# Calculated density of states near the Fermi level, distance to the site's neighbours and change in volume per atom for point defects in crystals that contain nitrogen

Below are 20 point defects in crystals that contain nitrogen. For each, the table gives density of states near the Fermi level, distance to the site's neighbours and change in volume per atom, calculated with PBEsol in VASP 6.6.1.

| crystal | crystal structure | defect | DOS within 0.4 eV of the Fermi level (states/eV per atom) | mean distance to neighbours (Å) | change in volume (%) |
|---|---|---|---|---|---|
| TaNb4N5 | Amm2 | 20% Cl | 0.312 | 2.7404 | 11.824 |
| Nb2Mo2CN3 | P3m1 | 25% V | 0.450 | 2.1124 | -2.579 |
| HfNbCN | R3m | Si-doped, +1.5% biaxial strain in the (0001) plane, cell of 28 atoms | 0.329 | 2.4502 | 2.101 |
| MoN | P6_3mc | P-doped, cell of 32 atoms | 0.443 | 2.3330 | 2.942 |
| ZrHfTiN3 | P3m1 | Mo-doped, +3% biaxial strain in the (0001) plane, cell of 24 atoms | 0.362 | 2.2466 | -0.264 |
| Ga2PN | P3m1 | S-doped, cell of 36 atoms | 0.061 | 2.3456 | 0.540 |
| ZrHf4TiN6 | Cm | 25% Nb | 0.339 | 2.2247 | -1.415 |
| Zr2TaNbN4 | Pmm2 | 25% Sc | 0.339 | 2.2575 | -0.813 |
| ZrTaCN | P4/mmm | O-doped, cell of 32 atoms | 0.326 | 2.3382 | 0.250 |
| HfTi3N2 | Amm2 | 16.7% Sn | 0.543 | 2.4112 | 3.986 |
| TaNbCN | P3m1 | O-doped, cell of 32 atoms | 0.385 | 2.2623 | 0.032 |
| ZrHfN2 | P4/mmm | Ti-doped, cell of 32 atoms | 0.306 | 2.2473 | -0.835 |
| Hf4C3N | Pm-3m | 6.25% Y | 0.186 | 2.3691 | 1.419 |
| Ti2NbCN2 | Immm | 25% P | 0.327 | 2.3848 | 9.691 |
| HfTiN2 | P4/mmm | 12.5% P | 0.301 | 2.4093 | 6.980 |
| Hf4Nb2CN5 | P3m1 | 25% Sn | 0.269 | 2.7716 | 5.124 |
| Al3Ga3PN5 | P3m1 | S-doped, cell of 36 atoms | 0.136 | 2.3264 | 3.890 |
| WMo3N4 | P-6m2 | P-doped, cell of 32 atoms | 0.420 | 2.3048 | 2.985 |
| TiVMo2N4 | P-3m1 | 25% O | 0.547 | 2.1937 | 1.220 |
| TaMo3N4 | C2/m | 16.7% W | 0.422 | 2.1765 | 0.187 |

Crystals with a larger distance to the site's neighbours mostly have a larger change in volume per atom as well. The trend is not strict. S-doped Ga2PN goes against this. Its distance to the site's neighbours is larger than that of P-doped WMo3N4, 2.3456 Å against 2.3048 Å. Yet its change in volume per atom is smaller: 0.540 % against 2.985 %. Another case goes against the trend. Compare Zr2TaNbN4 with 25% Sc with TiVMo2N4 with 25% O. For distance to the site's neighbours, Zr2TaNbN4 with 25% Sc leads with 2.2575 Å, while TiVMo2N4 with 25% O has 2.1937 Å. For change in volume per atom, the order does not follow: Zr2TaNbN4 with 25% Sc has -0.813 %, TiVMo2N4 with 25% O has 1.220 %, so the value for Zr2TaNbN4 with 25% Sc is smaller. Change in volume per atom spans from -2.579 % for Nb2Mo2CN3 with 25% V to 11.824 % for TaNb4N5 with 20% Cl. So TaNb4N5 with 20% Cl has the largest change in volume per atom and Nb2Mo2CN3 with 25% V the smallest change in volume per atom. The 5 crystals that contain zirconium have a mean change in volume per atom of -0.615 %. The others average 3.356 %.